The table below lists density of states near the Fermi level and lattice parameter a for 7 crystals of space group Pmn2_1, all calculated with LDA in SIESTA 5.4.2.

```
crystal   DOS within 0.2 eV of the Fermi level (states/eV per atom)   a (Å)
InCuAgSn                                                       0.35  4.1008
CuSnSb                                                         0.39  3.9457
TiWSi2                                                         0.50  3.9430
ZrTiSi2                                                        0.29  3.6722
PdPtSiGe                                                       0.23  3.5493
NiSnSb                                                         0.30  3.3792
ZnSiB2C                                                        0.12  2.8784
```

Of all entries, TiWSi2 has the highest density of states near the Fermi level, at 0.50 states/eV per atom, and ZnSiB2C the lowest, at 0.12 states/eV per atom. As a rule, crystals with a larger lattice parameter a here also have a higher density of states near the Fermi level, though not every pair follows it. The tendency does not hold for InCuAgSn compared with TiWSi2. Although the lattice parameter a of InCuAgSn is larger, at 4.1008 Å against 3.9430 Å, its density of states near the Fermi level of 0.35 states/eV per atom is lower than the 0.50 states/eV per atom of TiWSi2.